Crystals of the CsCl type that contain iodine: band gap and lattice parameter a

This table lists the band gap and lattice parameter a of 6 crystals of the CsCl type that contain iodine. All values were calculated with r2SCAN in VASP 6.6.1.

```
crystal  band gap (eV)   a (Å)
RbI                4.1  4.4330
TlI                2.1  4.2441
InI                1.2  4.2161
KI                 4.0  4.2926
NaI                3.1  4.0353
CsI                4.5  4.6137
```

- Across the table, a larger lattice parameter a tends to go with a larger band gap.
- TlI and NaI go against this tendency. TlI has the larger lattice parameter a of the two (4.2441 Å against 4.0353 Å), yet its band gap (2.1 eV) is smaller than that of NaI (3.1 eV).
- Moving one element down a group of the periodic table while keeping the rest fixed gives NaI 3.1 eV, KI 4.0 eV, RbI 4.1 eV, CsI 4.5 eV. The band gap grows at every step.